# Table of computed volume per atom, density and lattice parameter b for crystals of space group Pm

Listed below are 11 crystals of space group Pm together with their volume per atom, density and lattice parameter b. These quantities were computed with PBE+D3, and the calculations were run in CP2K. Of the quantities listed, the mean atomic mass alone is taken from the formula and not from the calculations.

| crystal | mean atomic mass (u) | volume per atom (Å³) | density (g/cm³) | b (Å) |
|---|---|---|---|---|
| Al3GaAs2P2 | 45.3 | 21.9 | 3.43 | 3.96 |
| InB3Sb2P2 | 56.6 | 17.8 | 5.27 | 3.33 |
| Si2Ge3Sn2C | 65.4 | 22.0 | 4.94 | 3.96 |
| Ga2In2AsP3 | 67.1 | 23.9 | 4.65 | 4.06 |
| AlIn7AsP7 | 70.2 | 25.7 | 4.53 | 4.17 |
| Al2Ga2Sb3P | 73.7 | 27.3 | 4.48 | 4.25 |
| Sn2Se3S | 84.4 | 25.9 | 5.41 | 3.86 |
| AlIn5Sb4AsN | 98.1 | 29.7 | 5.48 | 4.35 |
| Bi2Sb2TeSe2S3 | 104.3 | 27.6 | 6.27 | 4.10 |
| AlIn7Sb7As | 109.9 | 34.2 | 5.33 | 4.60 |
| Bi3SbTe6 | 151.4 | 34.7 | 7.25 | 4.42 |

The largest volume per atom in the table belongs to Bi3SbTe6, with 34.7 Å³. The smallest volume per atom is that of InB3Sb2P2, with 17.8 Å³. The table shows a tendency for the volume per atom to increase along with the mean atomic mass, such that crystals with a higher mean atomic mass mostly have a larger volume per atom. InB3Sb2P2 and Al3GaAs2P2 do not follow the tendency. The mean atomic mass is 56.6 u for InB3Sb2P2 and 45.3 u for Al3GaAs2P2, so higher for InB3Sb2P2, while the volume per atom of InB3Sb2P2 (17.8 Å³) is smaller than that of Al3GaAs2P2 (21.9 Å³).